Densities of states near the Fermi level for a set of crystals of space group P4mm

In the table below are the densities of states near the Fermi level of 17 crystals of space group P4mm. These values were not taken from elsewhere but calculated by us with PBEsol in GPAW. The column for mean atomic mass is derived from the formulas alone and required no calculation.

| crystal | mean atomic mass (u) | DOS within 0.2 eV of the Fermi level (states/eV per atom) |
|---|---|---|
| FeCu2MoSb2 | 87.1 | 1.08 |
| Cu4BiAs | 89.7 | 0.33 |
| Ti2Ga2GeSn | 71.1 | 0.64 |
| In3Au3Sb2N2 | 120.7 | 0.41 |
| Al3NiPtIr | 87.8 | 0.31 |
| Mg2ZnCuO4 | 30.2 | 0.21 |
| Ca2Al3As3 | 48.2 | 0.25 |
| Cu2Hg3Pt3 | 164.3 | 0.35 |
| Co3Ni3Sb2 | 74.5 | 0.75 |
| Al2CuAg | 56.3 | 0.37 |
| In2Fe2SeC | 72.1 | 0.54 |
| Ti2Ta2Al5Ni | 65.1 | 0.60 |
| ScTaMnCo | 84.9 | 0.48 |
| RuSbO3 | 54.2 | 0.43 |
| HfTiAg3 | 110.0 | 0.50 |
| HfTiRu3 | 105.9 | 1.16 |
| CaZrNi6B | 54.9 | 0.41 |

The density of states near the Fermi level ranges from 0.21 states/eV per atom for Mg2ZnCuO4 up to 1.16 states/eV per atom for HfTiRu3. The density of states near the Fermi level and the mean atomic mass do not appear to be connected in any clear way for these crystals. On average, the density of states near the Fermi level is 0.72 states/eV per atom among the 4 crystals that contain titanium, compared with 0.46 states/eV per atom among the rest of the table.